The Debye temperature, elastic constant C11, bulk modulus and Young's modulus of 19 crystals of space group R3m follow, all computed in UPET 0.3.1 with PET-MAD-S 1.6.

```
crystal     elastic Debye temperature (K)  C11 (GPa)  bulk modulus (GPa)  Young's modulus (GPa)
CsRbSI3Br3                            115      20.47                10.9                   14.7
ZnHg4Se5                              157      69.84                48.2                   41.0
ZnHg4S5                               172      77.73                57.1                   42.5
SiGeSn2                               236      76.05                49.8                   60.3
Re3MoTe4S4                            237     123.81                70.0                   85.0
In5SbAsP3                             247      96.65                57.9                   67.9
Ga7Sb5As2                             269     100.44                53.0                   81.3
VTlC2                                 288     189.66               121.8                   95.6
MgSiAsP                               331      82.98                56.8                   60.5
AlGa4As5                              332     125.82                64.3                  100.2
Al5Sb2As2P                            345     110.12                61.4                   87.0
TiMoN2                                371     265.09               216.4                  106.9
Si6Ge7Sn                              373     135.13                73.5                  107.0
ZrHfN2                                375     274.35               183.1                  169.2
ZrHfSiN                               425     260.97               163.5                  219.2
Al4P3N                                573     158.66                96.7                  131.1
HfVCN                                 602     465.12               253.3                  399.8
Zr2Si3GeN8                            652     365.12               220.5                  246.8
Si3GeSn2N8                            784     469.63               237.2                  386.3
```

Crystals with a higher Young's modulus tend to have a higher elastic constant C11 as well. Exceptions exist, among them Si6Ge7Sn and VTlC2. The Young's modulus of Si6Ge7Sn is higher (107.0 GPa versus 95.6 GPa), while its elastic constant C11 is lower (135.13 GPa versus 189.66 GPa).